### Calculated net spin moment per atom, Fermi velocity and degree of spin polarisation near the Fermi level for crystals that contain nickel

The table below lists the net spin moment per atom, Fermi velocity and degree of spin polarisation near the Fermi level of 7 crystals that contain nickel. All values were calculated with LDA in PySCF 2.15.1. For the relaxation of the crystal structures, PBEsol was used, a different method from the one behind these values.

```
crystal                net moment per atom (μB)  mean Fermi velocity (×10⁵ m/s)  degree of spin polarisation (%)
FeNiPt (P3m1)                               1.3                           4.142                            57.66
Fe2NiPt (Pmmm)                              1.6                           4.141                            45.07
FeNi3 (Cu3Au type)                          1.2                           3.345                            59.03
FeNi (CsCl type)                            1.7                           2.429                            81.52
CoNi3 (Cu3Au type)                          0.9                           2.357                            80.65
NiPd (P-3m1)                                0.5                           2.079                            75.38
ErNiBi (half-Heusler)                       1.0                           0.320                            96.86
```

Looking at the Fermi velocity, the two ends of the range are FeNiPt with 4.142 ×10⁵ m/s and ErNiBi with 0.320 ×10⁵ m/s. The degree of spin polarisation near the Fermi level and the Fermi velocity tend to move in opposite directions, so a higher degree of spin polarisation near the Fermi level usually comes with a lower Fermi velocity. FeNi departs from this tendency: its degree of spin polarisation near the Fermi level is higher than that of NiPd (81.52 % against 75.38 %), yet its Fermi velocity is higher (2.429 ×10⁵ m/s against 2.079 ×10⁵ m/s). A mean Fermi velocity of 3.514 ×10⁵ m/s is found for the 4 crystals that contain iron, while the other crystals have a mean of 1.585 ×10⁵ m/s.